The table below contains 8 crystals that contain sulfur, together with their band gaps as calculated in the unnamed plane-wave code with HSE06. Before these calculations, the structures were relaxed with r2SCAN. The mean atomic mass is not a result of the calculations, but follows directly from the formula.

```
crystal,band gap (eV),mean atomic mass (u)
AlAgSiS4 (I-4),4.032,42
ZnS (P6_3mc),3.409,49
HfSF2 (P4/mmm),2.531,62
Rb4Ni3Pd3S8 (C2),2.332,61
Pb6SeS5 (P-6m2),1.788,124
Zn2TeS (R3m),1.271,73
Pb4Te2SeS (P4/mmm),0.445,149
Ga4CdBi4S (R3m),0.000,126
```

Crystals with a larger band gap tend to have a lower mean atomic mass. An exception is found in HfSF2 and Rb4Ni3Pd3S8: although the band gap of HfSF2 is larger (2.531 eV against 2.332 eV), its mean atomic mass is higher than that of Rb4Ni3Pd3S8 (62 u against 61 u). The band gap is largest for AlAgSiS4, at 4.032 eV, and smallest for Ga4CdBi4S, at 0.000 eV.